# Table of band gap and ionisation energy for films that contain magnesium

The table below lists band gap and ionisation energy for 8 films that contain magnesium. All values were calculated at the PBE level with VASP 6.6.1.

```json
[
  {"crystal": "Ca2MgZn3Sb4(10-11)", "crystal structure": "–", "film": "14 Å, Mg at the surface", "band gap (eV)": 0.46, "ionisation energy (eV)": 3.487},
  {"crystal": "MgCdSe2(10-10)", "crystal structure": "P6_3mc", "film": "7.5 Å", "band gap (eV)": 1.42, "ionisation energy (eV)": 5.804},
  {"crystal": "MgSiN2(11-20)", "crystal structure": "P3m1", "film": "9.3 Å", "band gap (eV)": 1.68, "ionisation energy (eV)": 4.697},
  {"crystal": "Mg3Zn2O5(010)", "crystal structure": "Immm", "film": "4.3 Å", "band gap (eV)": 2.25, "ionisation energy (eV)": 5.210},
  {"crystal": "Mg2SeS(11-20)", "crystal structure": "P3m1", "film": "10.3 Å", "band gap (eV)": 2.93, "ionisation energy (eV)": 6.221},
  {"crystal": "MgWO4(010)", "crystal structure": "P2/c", "film": "5.8 Å", "band gap (eV)": 3.92, "ionisation energy (eV)": 7.143},
  {"crystal": "MgSiO3(0001)", "crystal structure": "R-3", "film": "18.3 Å", "band gap (eV)": 4.09, "ionisation energy (eV)": 5.139},
  {"crystal": "MgF2(100)", "crystal structure": "–", "film": "9 Å, F at the surface", "band gap (eV)": 6.37, "ionisation energy (eV)": 9.507}
]
```

Of the crystals listed, MgF2(100) has the highest ionisation energy, at 9.507 eV, and Ca2MgZn3Sb4(10-11) the lowest, at 3.487 eV. There is a tendency for the band gap to be larger in crystals whose ionisation energy is higher, with some exceptions. A counterexample is MgCdSe2(10-10) against MgSiO3(0001): its ionisation energy is higher (5.804 eV against 5.139 eV), but its band gap of 1.42 eV is smaller than the 4.09 eV of MgSiO3(0001).